## Elastic constant C33, elastic constant C44, lattice parameter c and elastic constant C13 of crystals of space group P312 that contain oxygen

The table lists the elastic constant C33, elastic constant C44, lattice parameter c and elastic constant C13 of 7 crystals of space group P312 that contain oxygen, calculated with PET-MAD-S 1.6 in UPET.

| crystal | C33 (GPa) | C44 (GPa) | c (Å) | C13 (GPa) |
|---|---|---|---|---|
| CaTiMoO6 | 109 | 45 | 4.978 | 63 |
| CaMoGeO6 | 121 | 42 | 4.994 | 61 |
| SrMoGeO6 | 118 | 39 | 5.323 | 60 |
| MoGePbO6 | 105 | 37 | 5.345 | 58 |
| CdMoSiO6 | 159 | 37 | 4.791 | 80 |
| BaMoGeO6 | 109 | 32 | 5.696 | 57 |
| LiNiIO6 | 79 | 14 | 4.687 | 13 |

The elastic constant C13 and the elastic constant C44 mostly rise together across the table. CdMoSiO6 has a higher elastic constant C13 than CaMoGeO6 (80 GPa against 61 GPa). Its elastic constant C44, at 37 GPa, is nevertheless lower than the 42 GPa of CaMoGeO6. Of the crystals listed, CaTiMoO6 has the highest elastic constant C44, at 45 GPa, and LiNiIO6 the lowest, at 14 GPa.